# Shear modulus and lattice parameter a of crystals with the rock-salt structure

This entry collects the shear modulus and lattice parameter a of 14 crystals with the rock-salt structure. All values come from SevenNet-l3i5 calculations run in SevenNet.

| crystal | shear modulus (GPa) | a (Å) |
|---|---|---|
| TiC | 167.27 | 4.34 |
| ZrN | 120.92 | 4.61 |
| ThN | 63.62 | 5.18 |
| LaN | 46.06 | 5.31 |
| CdO | 41.89 | 4.79 |
| GdAs | 36.24 | 5.89 |
| ErS | 33.43 | 5.47 |
| ZnS | 31.69 | 5.12 |
| LaS | 29.59 | 5.88 |
| SnTe | 22.17 | 6.41 |
| SnS | 21.99 | 5.84 |
| PbSe | 21.41 | 6.22 |
| SnSe | 21.36 | 6.06 |
| LaTe | 13.48 | 6.49 |

The highest shear modulus in the set belongs to TiC (167.27 GPa), and the lowest belongs to LaTe (13.48 GPa). There is a broad tendency for the lattice parameter a to move opposite to the shear modulus, so that a higher shear modulus mostly comes with a smaller lattice parameter a. Among the crystals that break the pattern are ThN and CdO, where a higher shear modulus for ThN (63.62 GPa against 41.89 GPa) goes with a larger lattice parameter a (5.18 Å against 4.79 Å).